Results for crystals that contain palladium: transverse speed of sound, Poisson's ratio, elastic constant C44 and Fermi velocity

This table holds calculated transverse speed of sound, Poisson's ratio, elastic constant C44 and Fermi velocity for 8 crystals that contain palladium. The calculations used PBEsol and were run in CP2K.

```json
[
  {"crystal": "AlPd3", "structure": "Cu3Au type", "transverse speed of sound (km/s)": 2.57, "Poisson's ratio": 0.3455, "C44 (GPa)": 98.5, "mean Fermi velocity (×10⁵ m/s)": 3.53},
  {"crystal": "CuPd2Sn", "structure": "P4/mmm", "transverse speed of sound (km/s)": 2.21, "Poisson's ratio": 0.3521, "C44 (GPa)": 59.9, "mean Fermi velocity (×10⁵ m/s)": 6.82},
  {"crystal": "PdPt", "structure": "P4/mmm", "transverse speed of sound (km/s)": 2.12, "Poisson's ratio": 0.3635, "C44 (GPa)": 95.1, "mean Fermi velocity (×10⁵ m/s)": 3.44},
  {"crystal": "LiPd2Si", "structure": "Heusler", "transverse speed of sound (km/s)": 2.36, "Poisson's ratio": 0.3710, "C44 (GPa)": 85.3, "mean Fermi velocity (×10⁵ m/s)": 7.44},
  {"crystal": "PdSn2", "structure": "fluorite", "transverse speed of sound (km/s)": 1.63, "Poisson's ratio": 0.3814, "C44 (GPa)": 18.8, "mean Fermi velocity (×10⁵ m/s)": 9.34},
  {"crystal": "InPd", "structure": "CsCl type", "transverse speed of sound (km/s)": 1.77, "Poisson's ratio": 0.3866, "C44 (GPa)": 56.3, "mean Fermi velocity (×10⁵ m/s)": 10.53},
  {"crystal": "AuPd2Sn", "structure": "P4/mmm", "transverse speed of sound (km/s)": 1.71, "Poisson's ratio": 0.3897, "C44 (GPa)": 49.8, "mean Fermi velocity (×10⁵ m/s)": 4.34},
  {"crystal": "PdSe", "structure": "P4_2/mmc", "transverse speed of sound (km/s)": 1.33, "Poisson's ratio": 0.4335, "C44 (GPa)": 7.2, "mean Fermi velocity (×10⁵ m/s)": 2.22}
]
```

Of the crystals in the table, AlPd3 has the highest transverse speed of sound, at 2.57 km/s, and PdSe has the lowest transverse speed of sound, at 1.33 km/s. Where the transverse speed of sound is higher, the elastic constant C44 is mostly higher too. Against this trend, CuPd2Sn has an elastic constant C44 of 59.9 GPa, which is lower than the 95.1 GPa of PdPt, although its transverse speed of sound of 2.21 km/s is higher than the 2.12 km/s of PdPt.